### Crystals of space group Fmm2: maximum atomic spin moment, density and formation energy

The maximum atomic spin moment, density and formation energy given here for 15 crystals of space group Fmm2 are calculated values, obtained with PBE in the unnamed plane-wave code.

| crystal | max. spin moment of an atom (μB) | density (g/cm³) | formation energy (eV/atom) |
|---|---|---|---|
| Fe2Pd3Pt3 | 3.19 | 14.27 | -0.15 |
| NiCuIr | 0.56 | 13.40 | 0.19 |
| NiPdRu | 0.42 | 10.73 | 0.30 |
| NiAgRu | 0.70 | 10.21 | 0.44 |
| NiCuRh | 0.65 | 9.79 | 0.16 |
| Co3Ni2CuRh2 | 1.89 | 9.70 | 0.08 |
| CoNi2Cu3Rh2 | 1.74 | 9.69 | 0.09 |
| CoNiCu | 1.77 | 8.82 | 0.13 |
| MnFeNi | 2.03 | 8.49 | 0.02 |
| Mn2Fe2Ni | 2.53 | 8.26 | 0.07 |
| Cr2Fe2Ni | 2.45 | 8.02 | 0.04 |
| FeCo3B2 | 2.11 | 7.98 | -0.26 |
| Fe3CoB2 | 1.92 | 7.73 | -0.30 |
| V4Co2Ni2SiGe3 | 0.55 | 6.75 | -0.33 |
| V4Co2Ni2Si3Ge | 0.46 | 6.04 | -0.40 |

A general tendency is observed for the density and the formation energy to rise together. One departure is seen for Fe2Pd3Pt3, whose density of 14.27 g/cm³ is higher than the 8.82 g/cm³ of CoNiCu, while its formation energy of -0.15 eV/atom is lower than the 0.13 eV/atom of CoNiCu.

PBE typically gives volumes slightly larger than measured, so that the densities obtained are slightly too low.